Band gaps in a set of crystals of space group R3m that contain sulfur

We calculated the band gaps of 11 crystals of space group R3m that contain sulfur with PBEsol+D3(BJ), using GPAW, and the results are collected in the table. For the structures themselves we relied on a previous relaxation with PBE+D3(BJ). The column for mean atomic mass is determined by the formula alone, not by the calculations. A calculation of this kind does not establish that each crystal can be made, and some of these are known only on paper.

```
crystal	mean atomic mass (u)	band gap (eV)
Bi2TeSeS	131.3	0.76
GaInS2	62.2	0.71
GaInSeS	73.9	0.68
Bi2Te2S	141.0	0.52
Ga2In2Te3S	98.0	0.43
Bi2Sb2Te2Se3S	118.6	0.43
Sb2Te2S	106.2	0.42
BiSbTe2S	123.6	0.38
GaInTeS	86.1	0.31
As2Te2S	87.4	0.27
Ga2In2TeS3	74.1	0.00
```

We see no systematic link between the mean atomic mass and the band gap among these crystals. The mean band gap is 0.62 eV for the 3 crystals that contain selenium and 0.38 eV for all the others. The largest band gap in the table belongs to Bi2TeSeS, at 0.76 eV, and the smallest to Ga2In2TeS3, at 0.00 eV.